**Layer spacing, energy above the bulk and band gap of sheets that contain oxygen**

The values of layer spacing, energy above the bulk and band gap shown here for 15 sheets that contain oxygen were obtained from calculations with rVV10, run in the unnamed plane-wave code.

```
crystal           form  layer spacing (Å)  energy above the bulk (J/m²)  band gap (eV)
MnCrAl2Cl4O4  2 layers               7.80                         0.298          0.218
ZnPbO2        4 layers               4.33                         0.659          0.000
FeClO         3 layers               7.80                         0.320          0.000
NiIClO8       2 layers               7.31                         0.261          0.739
Pt4SeS3O4     2 layers               4.53                         1.073          0.000
ZnMoO4        2 layers               6.37                         0.446          2.665
CuSnO2        4 layers               4.39                         0.424          0.000
AuHO2         3 layers               3.37                         0.466          1.077
MoO3          3 layers               7.08                         0.439          1.808
MgH2O2        4 layers               4.68                         0.568          3.411
Cr3InCl4O4    2 layers               7.84                         0.299          0.668
Tl2O          2 layers               6.41                         0.439          0.887
BiBrO         2 layers               8.29                         0.381          2.106
MgMn2O8       3 layers               5.74                         0.349          1.586
CrH2O2        2 layers               5.66                         0.873          0.170
```

Although the layer spacing of MgMn2O8 (5.74 Å) is close to that of CrH2O2 (5.66 Å), the two differ noticeably in band gap, with 1.586 eV against 0.170 eV. In this table, layer spacing and band gap show no clear relation to each other.